### Calculated density of states near the Fermi level and work function of films with (110) faces that contain carbon

The density of states near the Fermi level and work function of 10 films with (110) faces that contain carbon appear in the table that follows. They come from calculations with PBE, carried out in CP2K. The crystal structures had been relaxed beforehand with PBEsol.

| crystal | crystal structure | film | DOS within 0.2 eV of the Fermi level (states/eV per atom) | work function (eV) |
|---|---|---|---|---|
| HfTiC2(110) | P4/mmm | 11.2 Å | 0.188 | 4.2 |
| HfTa2C3(110) | I4/mmm | 6.7 Å | 0.214 | 3.3 |
| TiTaNbC3(110) | I4mm | 8.8 Å | 0.247 | 3.8 |
| Hf2CN(110) | P4/mmm | 6.8 Å | 0.254 | 2.9 |
| TaNbC2(110) | P4/mmm | 4.4 Å | 0.350 | 3.3 |
| TiNbC2(110) | P4/mmm | 4.4 Å | 0.374 | 3.7 |
| ZrNbCN(110) | P4/mmm | 6.7 Å | 0.418 | 2.8 |
| TiTaVC3(110) | I4mm | 4.3 Å | 0.454 | 3.7 |
| TaVC2(110) | P4/mmm | 10.8 Å | 0.531 | 4.0 |
| TiTaC(110) | Imma | 4.3 Å | 0.616 | 4.1 |

Knowing the work function of a crystal in this table tells us little about its density of states near the Fermi level. The largest work function in the table belongs to HfTiC2(110), at 4.2 eV, and the smallest to ZrNbCN(110), at 2.8 eV. If we group together the 5 crystals that contain titanium, their work functions average 3.9 eV. The other crystals average 3.3 eV.